Table of density and mean nearest-neighbour distance for crystals that contain silicon

This table covers 16 crystals that contain silicon. It gives their density and mean nearest-neighbour distance, calculated with PBEsol. The program was VASP 6.6.1. The mean atomic mass is taken directly from the formula.

| crystal | structure | density (g/cm³) | mean nearest-neighbour distance (Å) | mean atomic mass (u) |
|---|---|---|---|---|
| Si3C3N8 | P-6 | 3.37 | 1.538 | 16.6 |
| Si3CO8 | C2/m | 4.06 | 1.656 | 18.7 |
| Ca2SiO4 | P6_3mc | 2.98 | 1.774 | 24.6 |
| SrHfSi3O9 | P-6c2 | 4.32 | 1.731 | 35.3 |
| Si8Ge3C | Pm | 3.52 | 2.231 | 37.9 |
| CoNi4Si5 | Cmmm | 6.64 | 2.395 | 43.4 |
| Si10GeSn4C | Cm | 4.01 | 2.301 | 52.5 |
| Si5Ge2Sn2C | Cm | 4.33 | 2.237 | 53.5 |
| Si5Ge3Sn2 | Cm | 4.25 | 2.421 | 59.6 |
| Si6GeSn4C | Pm | 4.59 | 2.304 | 60.7 |
| SiGe3 | Cmcm | 4.58 | 2.409 | 61.5 |
| CeMo2Si2C | P4/mmm | 7.17 | 2.266 | 66.7 |
| CoIrSi2 | P4/mmm | 10.85 | 2.439 | 76.8 |
| Ba2Si | antifluorite | 4.12 | 3.409 | 100.9 |
| SiSn2Pb | R3m | 6.02 | 2.686 | 118.2 |
| Si4Sn3Pb5 | P3m1 | 7.18 | 2.745 | 125.4 |

The mean nearest-neighbour distance ranges from 1.538 Å for Si3C3N8 to 3.409 Å for Ba2Si. In most cases a higher mean atomic mass goes with a larger mean nearest-neighbour distance. This is a tendency, not a law. An exception: CeMo2Si2C has a higher mean atomic mass than CoNi4Si5 (66.7 u against 43.4 u). Its mean nearest-neighbour distance is smaller all the same (2.266 Å against 2.395 Å).